Calculated density and volume per atom of crystals of two elements

The table lists the density and volume per atom of 11 crystals of two elements, calculated with PBE in VASP 6.6.1. The mean atomic mass column is derived from the formula, not from the calculations.

```
crystal             density (g/cm³)  volume per atom (Å³)  mean atomic mass (u)
GaCd (zinc blende)             4.93                 30.66                  91.1
TiTe2 (P6/mmm)                 6.64                 25.26                 101.0
KNb3 (Cu3Au type)              6.33                 20.86                  79.5
ScTa (P4/mmm)                  9.25                 20.27                 113.0
ZrV (R-3m)                     6.37                 18.54                  71.1
Pt4As (Im-3m)                 15.62                 18.19                 171.0
OsSb (CsCl type)              14.53                 17.83                 156.0
Rh2Ru (I4/mmm)                10.23                 16.60                 102.3
Cu4Mo (I4/mmm)                 7.19                 16.18                  70.0
Si2B (P4/nmm)                  3.18                 11.66                  22.3
Hf3H8 (P1)                     9.00                  9.12                  49.4
```

The density ranges from 3.18 g/cm³ for Si2B to 15.62 g/cm³ for Pt4As. As a tendency, the density increases with the mean atomic mass. The tendency does not hold for GaCd and Hf3H8. Although GaCd has a higher mean atomic mass, 91.1 u against 49.4 u, its density of 4.93 g/cm³ is lower than the 9.00 g/cm³ of Hf3H8. The mean atomic mass of GaCd is higher than that of Hf3H8. Even so, GaCd has the lower density. The reason is the volume per atom, which is 30.66 Å³ for GaCd and 9.12 Å³ for Hf3H8. This difference in volume outweighs the difference in mass. PBE usually overestimates volumes slightly. As a result, it slightly underestimates densities.